The table lists the maximum zone-centre phonon frequency without LO shift, minimum optical phonon frequency and volume per atom of 15 crystals that contain aluminium, calculated with SevenNet-l3i5 in SevenNet 0.13.0.

| crystal | structure | max. phonon at Γ, no LO shift (cm⁻¹) | min. optical phonon at Γ (cm⁻¹) | volume per atom (Å³) |
|---|---|---|---|---|
| Ti4AlN5 | R-3m | 657 | 116.71 | 9.475 |
| BaAl4 | I4/mmm | 299 | 33.74 | 23.777 |
| GaAlSb2 | P4/mmm | 172 | 29.56 | 23.843 |
| Al2O3 | R3m | 814 | 215.67 | 9.301 |
| Sc2AlBiO6 | R3 | 646 | 127.00 | 11.892 |
| Zr2HfAlN4 | Pmm2 | 621 | -226.61 | 11.375 |
| Ca2TaAlO6 | P4/mmm | 789 | -60.00 | 11.872 |
| Al3InSb3As | R3m | 305 | 29.74 | 30.077 |
| ZnAlCuAs2 | Pmmm | 260 | 40.16 | 20.460 |
| AlGa5N6 | Cm | 708 | 137.15 | 11.556 |
| ScAlGa2N4 | P-42m | 690 | 171.61 | 12.208 |
| Mg3AlGaO6 | R3m | 671 | 77.93 | 11.150 |
| MgAl4CdO8 | F-43m | 810 | 156.66 | 10.357 |
| YScAl2N4 | P2/m | 716 | 74.49 | 10.778 |
| Ti3AlC | Pm-3m | 596 | 179.26 | 14.620 |

With 30.077 Å³, Al3InSb3As has the largest volume per atom of all, while the volume per atom of Al2O3, 9.301 Å³, is the smallest in the table. Crystals with a larger volume per atom tend to have a lower maximum zone-centre phonon frequency without LO shift, though not without exception. Ca2TaAlO6 and Ti4AlN5 depart from this pattern. The volume per atom is larger for Ca2TaAlO6 (11.872 Å³) than for Ti4AlN5 (9.475 Å³), yet the maximum zone-centre phonon frequency without LO shift of Ca2TaAlO6, at 789 cm⁻¹, is higher than the 657 cm⁻¹ found for Ti4AlN5. The comparison of ScAlGa2N4 with Zr2HfAlN4 gives one more exception. The volume per atom is larger for ScAlGa2N4 (12.208 Å³) than for Zr2HfAlN4 (11.375 Å³), whereas ScAlGa2N4's maximum zone-centre phonon frequency without LO shift of 690 cm⁻¹ is higher than the 621 cm⁻¹ found for Zr2HfAlN4. A mean volume per atom of 10.914 Å³ is found for the 5 crystals that contain oxygen, compared with 16.817 Å³ for the rest. Where the table shows a negative phonon frequency, the mode is imaginary, and the structure cannot be stable in this form.